Below, 8 crystals that contain hafnium are compared by their formation energy and mean nearest-neighbour distance, each calculated with PBEsol as implemented in VASP.

```
crystal      structure  formation energy (eV/atom)  mean nearest-neighbour distance (Å)
Ba2ZrHfP4         P4mm                       −1.11                                 2.62
HfTi3Se8          C2/m                       −1.05                                 2.51
Sr4Zr3HfO12       P4/m                       −3.43                                 2.18
ZrHf2O6          P-3m1                       −3.59                                 2.17
BaSrHfTiO6        P4mm                       −3.35                                 2.15
Zr2HfGeO8          I-4                       −3.15                                 1.94
HfTi2VO8          C222                       −3.05                                 1.93
HfSiO4          P4/nbm                       −3.21                                 1.76
```

Of all entries, Ba2ZrHfP4 shows the largest mean nearest-neighbour distance, 2.62 Å, and HfSiO4 the smallest, 1.76 Å. We find no consistent pattern linking the formation energy to the mean nearest-neighbour distance in this table.

As with any such study, the calculations do not show which of these crystals can be made, and some of them have only ever existed on paper.